Table of band gap, volume per atom and density for crystals of space group P31m

The table lists band gap, volume per atom and density for 17 crystals of space group P31m. I calculated every value with PBEsol, running VASP 6.6.1.

```
crystal,band gap (eV),volume per atom (Å³),density (g/cm³)
CdHg5S6,0.0,25.42,7.1
MgZn9Sn2O12,0.0,12.81,5.6
Ta2WMo3C3N3,0.0,10.16,12.4
Hf3W2MoC3N3,0.0,10.98,13.6
CdHg5Te6,0.0,34.58,7.5
Si8GeSn3,0.0,23.52,3.8
HfMoC,0.0,13.72,11.6
Sr3Zn6Sb3AsP2,0.0,23.48,5.5
Cd5HgTe6,0.4,34.30,6.2
YIn5N6,0.5,15.85,6.5
Y2Sc3Al3InN9,1.0,11.06,5.3
Pb3SeS2,1.1,32.58,6.5
Mg3Zn3Cd4Hg2S12,1.2,22.90,4.5
AlGa5P6,1.4,20.16,3.9
Al5GaP6,1.6,20.41,2.6
Mg3TeS2,2.2,25.68,2.9
Al2InB3N6,3.1,8.89,4.4
```

As far as this table goes, knowing the density tells you little about the volume per atom. The relation behind all this is simple: density equals mean atomic mass divided by volume per atom, and with u and Å³ the result times 1.6605 is in g/cm³. A mean volume per atom of 31.52 Å³ holds for the 3 crystals that contain tellurium, compared with 18.00 Å³ for the others. The largest volume per atom belongs to CdHg5Te6 (34.58 Å³), while Al2InB3N6 has the smallest (8.89 Å³).